## Point defects in crystals that contain hydrogen: maximum shift of a host atom and gap between filled and empty levels

The table below gives the maximum shift of a host atom and gap between filled and empty levels of 15 point defects in crystals that contain hydrogen. I calculated all values with r2SCAN in VASP.

```
crystal    crystal structure                                      defect  max. shift of a host atom (Å)  gap between filled and empty levels (eV)
LaYH6O6                  P-6            O interstitial, cell of 29 atoms                          1.026                                       4.7
NaH                rock salt                Na vacancy, cell of 53 atoms                          0.172                                       0.0
CaH2CClO3               C2/m                Ca vacancy, cell of 31 atoms                          0.911                                       4.1
AgHF2                   R-3m                 H vacancy, cell of 31 atoms                          0.478                                       0.0
YH2Cl                 P6/mmm            Y interstitial, cell of 33 atoms                          0.535                                       0.0
KCuH3                 I4/mcm            C interstitial, cell of 31 atoms                          1.548                                       0.4
Li2PtH4               I4/mmm                Li vacancy, cell of 27 atoms                          0.133                                       0.0
Mg2FeH6                Fm-3m                Mg vacancy, cell of 35 atoms                          0.080                                       0.0
CaMg3H8                 Immm  Mg vacancy (site 1 of 2), cell of 23 atoms                          0.880                                       0.8
PbHBrO                  Pnma                Pb vacancy, cell of 31 atoms                          0.981                                       0.6
SrAlGeH                 P3m1                Al vacancy, cell of 35 atoms                          1.013                                       0.0
CsCaH3      cubic perovskite                Ca vacancy, cell of 39 atoms                          0.103                                       0.0
NaLiSiH6               F-43m            O interstitial, cell of 37 atoms                          1.430                                       2.5
KPH2SO3                   Cm   O vacancy (next to 1 H), cell of 31 atoms                          0.995                                       5.3
SrH2                fluorite                Sr vacancy, cell of 23 atoms                          0.328                                       0.0
```

As a tendency, the maximum shift of a host atom and the gap between filled and empty levels rise together: the crystals whose maximum shift of a host atom is larger are mostly those whose gap between filled and empty levels is larger. The tendency does not hold for the C interstitial in KCuH3 and the Ca vacancy in CaH2CClO3. The maximum shift of a host atom is 1.548 Å for the C interstitial in KCuH3 and 0.911 Å for the Ca vacancy in CaH2CClO3, so it is larger for the C interstitial in KCuH3, whereas the gap between filled and empty levels of the C interstitial in KCuH3 (0.4 eV) is smaller than that of the Ca vacancy in CaH2CClO3 (4.1 eV). Although the maximum shift of a host atom is almost equal for the Al vacancy in SrAlGeH (1.013 Å) and the O vacancy in KPH2SO3 (0.995 Å), the gap between filled and empty levels is 0.0 eV for the Al vacancy in SrAlGeH and 5.3 eV for the O vacancy in KPH2SO3.